A table of density of states near the Fermi level and Fermi velocity for elemental crystals

Here we look at 8 elemental crystals. Their density of states near the Fermi level and Fermi velocity, as listed below, are results of calculations with LDA, performed in GPAW 26.7.0. All structures had been relaxed beforehand, using PBE.

```
crystal  structure  DOS within 0.2 eV of the Fermi level (states/eV per atom)  mean Fermi velocity (×10⁵ m/s)
Ta             bcc                                                        1.4                           5.854
Zr          P6/mmm                                                        1.0                           3.168
Nb             bcc                                                        1.6                           5.495
Ni             fcc                                                        1.8                           2.716
Bi             hcp                                                        0.6                          11.149
Bi           Pm-3m                                                        0.6                          16.552
Au             bcc                                                        0.2                          16.632
In          I4/mmm                                                        0.5                          14.107
```

- There is a general tendency for the density of states near the Fermi level to be lower where the Fermi velocity is higher.
- Not every crystal fits this picture. For Ta the Fermi velocity is 5.854 ×10⁵ m/s, which is higher than the 3.168 ×10⁵ m/s of Zr, but for Zr the density of states near the Fermi level is 1.0 states/eV per atom, and that of Ta, 1.4 states/eV per atom, is higher.
- Of the crystals in the table, Ni has the highest density of states near the Fermi level, 1.8 states/eV per atom, and Au has the lowest, 0.2 states/eV per atom.